### Results for the ionisation energy, net spin moment per atom, electron affinity and mean nearest-neighbour distance of films with (11-20) faces

For 11 films with (11-20) faces, the ionisation energy, net spin moment per atom, electron affinity and mean nearest-neighbour distance were computed at the PBEsol level with the unnamed code. The values are given in the table.

```
crystal           crystal structure                    film  ionisation energy (eV)  net moment per atom (μB)  electron affinity (eV)  mean nearest-neighbour distance (Å)
Gd2O3(11-20)                  P-3m1                   5.6 Å                     3.5                       2.8                     1.8                                 2.20
GdScO3(11-20)                     –  7 Å, Sc at the surface                     5.0                       1.4                     2.3                                 2.05
LiGdSe2(11-20)                 R-3m                   4.1 Å                     5.4                       1.8                     3.7                                 2.55
CaFeSO(11-20)                P6_3mc                   9.3 Å                     3.9                       1.0                     3.8                                 2.01
NaCrS2(11-20)                  R-3m                   7.1 Å                     4.0                       0.8                     3.9                                 2.41
Mn3Cd2Te5(11-20)                R3m                   4.5 Å                     4.6                       1.5                     4.2                                 2.66
Hf2VSi3C6(11-20)                  –  10 Å, V at the surface                     4.5                       0.1                     4.4                                 1.91
CsNiCl3(11-20)             P6_3/mmc                  14.2 Å                     5.3                       0.4                     4.7                                 2.57
GdGaO3(11-20)                     –  7 Å, Ga at the surface                     6.4                       1.4                     4.9                                 1.92
CoAs2O6(11-20)                P-31m                   4.8 Å                     6.2                       0.3                     6.0                                 1.79
MnNiF6(11-20)                   R-3                   9.9 Å                     8.0                       0.6                     7.9                                 1.81
```

Of the crystals listed, Gd2O3(11-20) had the largest net spin moment per atom (2.8 μB) and Hf2VSi3C6(11-20) the smallest (0.1 μB). The electron affinity tended to fall as the net spin moment per atom rose. The comparison of MnNiF6(11-20) with Hf2VSi3C6(11-20) ran counter to this: a net spin moment per atom of 0.6 μB against 0.1 μB came with an electron affinity of 7.9 eV against 4.4 eV, so the electron affinity of MnNiF6(11-20) was larger. The mean net spin moment per atom was 1.8 μB among the 4 crystals that contain gadolinium and 0.7 μB among the others.